The following table holds minimum direct gap and lattice parameter a of 8 crystals with the zinc-blende structure, as computed with SCAN in GPAW. Mean atomic mass needs no calculation. The formula fixes it.

| crystal | minimum direct gap (eV) | mean atomic mass (u) | a (Å) |
|---|---|---|---|
| ZnO | 1.082 | 40.7 | 4.543 |
| GaN | 2.055 | 41.9 | 4.541 |
| RbF | 5.574 | 52.2 | 6.214 |
| ZnSe | 1.831 | 72.2 | 5.642 |
| GaAs | 0.767 | 72.3 | 5.673 |
| InP | 0.991 | 72.9 | 5.882 |
| CuI | 1.520 | 95.2 | 6.026 |
| AgI | 1.672 | 117.4 | 6.562 |

For the lattice parameter a, AgI leads the table with 6.562 Å, and GaN comes last with 4.541 Å. The lattice parameter a and the mean atomic mass tend to rise together here: a larger lattice parameter a usually comes with a higher mean atomic mass. RbF and GaAs do not fit the tendency. With the larger lattice parameter a (6.214 Å against 5.673 Å), RbF still has the lower mean atomic mass (52.2 u against 72.3 u).